**Crystals that contain indium: volume per atom, minimum optical phonon frequency and formation energy**

Here we look at 16 crystals that contain indium. For each one, the table gives the volume per atom, minimum optical phonon frequency and formation energy, calculated with rev-vdW-DF2 using CP2K 2026.2.

| crystal | structure | volume per atom (Å³) | min. optical phonon at Γ (cm⁻¹) | formation energy (eV/atom) |
|---|---|---|---|---|
| GaIn3Sb4 | Amm2 | 35.050 | −106 | −0.0850 |
| Ga2InSb3 | Imm2 | 32.173 | −29 | −0.1049 |
| AgInTe2 | P-4m2 | 34.943 | 26 | −0.1909 |
| LiInTe2 | R3m | 33.332 | 27 | −0.5544 |
| GaInSbAs | R3m | 30.186 | 38 | −0.0920 |
| InCuTe2 | P-4m2 | 31.370 | 40 | −0.1912 |
| LiInTe2 | P-4m2 | 33.330 | 41 | −0.5907 |
| ZnIn2Ag | Heusler | 21.766 | 43 | 0.0966 |
| InBSbN | P3m1 | 17.942 | 64 | 0.1417 |
| LiInSeS | I2_12_12_1 | 24.741 | 71 | −0.9569 |
| InN | wurtzite | 16.168 | 80 | −0.0227 |
| InIr3 | Cu3Au type | 15.685 | 87 | 0.2121 |
| ScInN2 | P3m1 | 15.224 | 117 | −0.9000 |
| ScInN2 | R-3m | 12.198 | 127 | −0.9912 |
| YAl2InN4 | P-42m | 13.596 | 133 | −1.0529 |
| InAlN2 | R-3m | 10.771 | 175 | −0.4955 |

In this table, a larger volume per atom mostly comes with a lower minimum optical phonon frequency. We should read this as a tendency, since not every pair of crystals follows it. One exception is given by LiInTe2 (R3m) and Ga2InSb3, with values of volume per atom of 33.332 Å³ and 32.173 Å³ and values of minimum optical phonon frequency of 27 cm⁻¹ and −29 cm⁻¹. Here the crystal with the larger volume per atom, LiInTe2 (R3m), has the higher minimum optical phonon frequency. If we pick out the 3 crystals that contain gallium, their mean minimum optical phonon frequency comes to −32 cm⁻¹. The others have a mean minimum optical phonon frequency of 79 cm⁻¹. The crystal with the highest minimum optical phonon frequency is InAlN2 (175 cm⁻¹), and the one with the lowest minimum optical phonon frequency is GaIn3Sb4 (−106 cm⁻¹). Looking only at the volume per atom, we could hardly tell GaIn3Sb4 (35.050 Å³) from AgInTe2 (34.943 Å³). Their minimum optical phonon frequency, however, is clearly different, with −106 cm⁻¹ for GaIn3Sb4 and 26 cm⁻¹ for AgInTe2. Imaginary phonon frequencies are shown in the table as negative numbers. If one appears, we can conclude that the structure is not stable in the form given here.